The table below lists the mean nearest-neighbour distance and density of 11 crystals of space group P3m1 that contain arsenic, calculated with SevenNet-0+D3(BJ) in SevenNet 0.13.0. Keep in mind that the mean atomic mass comes from the formula alone, not from the calculations. Keep in mind that a calculation like this cannot tell whether each of these crystals can be made, and some are known only on paper.

| crystal | mean nearest-neighbour distance (Å) | mean atomic mass (u) | density (g/cm³) |
|---|---|---|---|
| LiAsO2 | 1.9124 | 28.46 | 3.729 |
| B2SbAs | 2.1216 | 54.58 | 5.750 |
| Al2GaAs2P | 2.4037 | 50.75 | 3.851 |
| AlInAsP | 2.4283 | 61.92 | 4.275 |
| Al2GaAs3 | 2.4513 | 58.08 | 4.230 |
| GaAlAs2 | 2.4554 | 61.64 | 4.473 |
| Ga3AlAs4 | 2.4559 | 66.98 | 4.856 |
| GaInAsP | 2.4701 | 72.61 | 4.994 |
| AlGa3In2As6 | 2.4854 | 76.28 | 5.129 |
| Al2SbAs | 2.4961 | 62.66 | 4.045 |
| AlGaSbAs | 2.5249 | 73.35 | 4.746 |

In most cases, the crystal with the larger mean nearest-neighbour distance also has the higher mean atomic mass. Compare Al2SbAs and GaInAsP: Al2SbAs has a larger mean nearest-neighbour distance, 2.4961 Å against 2.4701 Å, and still its mean atomic mass of 62.66 u is lower than the 72.61 u of GaInAsP. The largest mean nearest-neighbour distance belongs to AlGaSbAs, at 2.5249 Å. The smallest belongs to LiAsO2, at 1.9124 Å.